The following table summarises calculated net spin moments per atom for 11 crystals that contain copper, obtained with PBEsol in FLEUR MaX-R8.1. The geometries were taken from an earlier relaxation with PBE. The column for the mean atomic mass requires no calculation, as its values are determined by the chemical formula alone.

```
crystal      structure  net moment per atom (μB)  mean atomic mass (u)
MgCuO2            R-3m                       0.0                    30
NiCu5O8           R-3m                       0.0                    36
CaCu3Ru4O12       Im-3                       0.0                    41
SrCu3Ru4O12       Im-3                       0.0                    44
Al2CoCu         P4/mmm                       0.1                    44
BaCu3Ru4O12       Im-3                       0.0                    46
Fe4CoNi2Cu      P4/mmm                       1.7                    58
Mn2Ni3Cu3        P-4m2                       1.1                    60
CoCu              R-3m                       0.8                    61
EuCuP         P6_3/mmc                       2.3                    82
Fe5CuPt2          Cmmm                       1.8                    92
```

For the 5 crystals that contain oxygen, the net spin moment per atom averages 0.0 μB. The remaining entries average 1.3 μB. Sorting the crystals by mean atomic mass reveals a general tendency for the net spin moment per atom to be larger where the mean atomic mass is higher. The trend does not hold for every pair. For CoCu the mean atomic mass is 61 u, higher than the 58 u of Fe4CoNi2Cu, but the net spin moment per atom of CoCu is 0.8 μB, which is smaller than the 1.7 μB found for Fe4CoNi2Cu.

These calculations do not settle whether every crystal listed can be made, and some of them have so far existed only on paper.